For 8 crystals with the cubic perovskite structure, the effective electron mass, lattice parameter a and formation energy were calculated with r2SCAN+rVV10 using VASP, and the results are collected in the following table.

| crystal | electron mass (mₑ) | a (Å) | formation energy (eV/atom) |
|---|---|---|---|
| KCdF3 | 0.5 | 4.38 | -2.701 |
| ScAlO3 | 0.6 | 3.60 | -3.285 |
| HfSnO3 | 0.3 | 4.10 | -2.700 |
| AlBiO3 | 0.2 | 3.74 | -2.352 |
| RbCdF3 | 0.4 | 4.41 | -2.744 |
| CsCdF3 | 0.4 | 4.46 | -2.778 |
| BaTiO3 | 0.6 | 4.00 | -3.533 |
| NaCdF3 | 0.5 | 4.36 | -2.487 |

AlBiO3 has the highest formation energy in the table, -2.352 eV/atom, and BaTiO3 the lowest formation energy, -3.533 eV/atom. In most cases, a crystal with a higher formation energy has a smaller effective electron mass. Compared with CsCdF3, KCdF3 has the higher formation energy (-2.701 eV/atom against -2.778 eV/atom). Even so, its effective electron mass is larger: 0.5 mₑ against 0.4 mₑ. Another counterexample is provided by NaCdF3 and RbCdF3. With -2.487 eV/atom, NaCdF3 has a higher formation energy than RbCdF3, which has -2.744 eV/atom, but the effective electron mass of NaCdF3, 0.5 mₑ, is larger than that of RbCdF3, 0.4 mₑ. Along the series NaCdF3 -2.487 eV/atom, KCdF3 -2.701 eV/atom, RbCdF3 -2.744 eV/atom, CsCdF3 -2.778 eV/atom, in which one element moves down its group, the formation energy falls at each step. For KCdF3, the formation energy is -2.701 eV/atom and the effective electron mass is 0.5 mₑ. For HfSnO3, the formation energy is nearly the same at -2.700 eV/atom, while the effective electron mass is clearly different at 0.3 mₑ.